We calculate the volume per atom, density and maximum zone-centre phonon frequency without LO shift of 10 crystals that contain yttrium with AM05 in VASP 6.6.1, and the following table reports the results.

| crystal | structure | volume per atom (Å³) | density (g/cm³) | max. phonon at Γ, no LO shift (cm⁻¹) |
|---|---|---|---|---|
| YMg | CsCl type | 26.78 | 3.51 | 231.5 |
| Y2Sc2O | P4/mmm | 20.96 | 4.50 | 421.6 |
| YP | rock salt | 21.99 | 4.53 | 255.2 |
| YZn | CsCl type | 21.96 | 5.83 | 149.6 |
| YNbO4 | P-4m2 | 11.30 | 6.02 | 644.4 |
| YSb | rock salt | 28.66 | 6.10 | 168.8 |
| YCu | CsCl type | 20.24 | 6.26 | 147.1 |
| YBi | rock salt | 30.39 | 8.14 | 145.8 |
| YPtSb | half-Heusler | 23.15 | 9.70 | 185.4 |
| YAu | CsCl type | 22.41 | 10.59 | 104.7 |

Among these crystals, YNbO4 has the highest maximum zone-centre phonon frequency without LO shift, 644.4 cm⁻¹, and YAu the lowest, 104.7 cm⁻¹. The maximum zone-centre phonon frequency without LO shift and the density largely run against each other: where the maximum zone-centre phonon frequency without LO shift is higher, the density is usually lower. One exception concerns YNbO4 and YMg: YNbO4 has the higher maximum zone-centre phonon frequency without LO shift, 644.4 cm⁻¹ compared with 231.5 cm⁻¹, but its density, 6.02 g/cm³, is higher than the 3.51 g/cm³ of YMg.